# Calculated lattice parameter a and formation energy of crystals of space group P3m1 that contain arsenic

Listed are 12 crystals of space group P3m1 that contain arsenic with their lattice parameter a and formation energy, as calculated with optB88-vdW in SIESTA. Unlike the other quantities, the mean atomic mass is taken from the formula rather than calculated.

| crystal | mean atomic mass (u) | a (Å) | formation energy (eV/atom) |
|---|---|---|---|
| Ge2SbAsTe5 | 108.88 | 4.30 | −0.08 |
| In2SbAs | 106.58 | 4.54 | −0.14 |
| In2AsP | 83.88 | 4.30 | −0.22 |
| AlGaIn4As6 | 83.79 | 4.27 | −0.29 |
| GaInAs2 | 83.60 | 4.22 | −0.26 |
| Al2GaSb2As | 73.69 | 4.33 | −0.28 |
| AlGaInAs3 | 72.72 | 4.17 | −0.37 |
| Mn2AsBr | 66.18 | 3.98 | −0.17 |
| AlIn2AsP2 | 65.58 | 4.18 | −0.35 |
| AlGa2AsP2 | 50.55 | 3.98 | −0.49 |
| GaAs3N4 | 43.81 | 3.12 | 0.33 |
| Al2GaAsP2 | 43.43 | 3.97 | −0.60 |

GaAs3N4 has the smallest lattice parameter a (3.12 Å), and In2SbAs the largest (4.54 Å). Lattice parameter a and mean atomic mass tend to rise together, a larger lattice parameter a mostly going with a higher mean atomic mass. Although the lattice parameter a of Al2GaSb2As is larger than that of AlGaIn4As6 (4.33 Å against 4.27 Å), its mean atomic mass is lower (73.69 u against 83.79 u).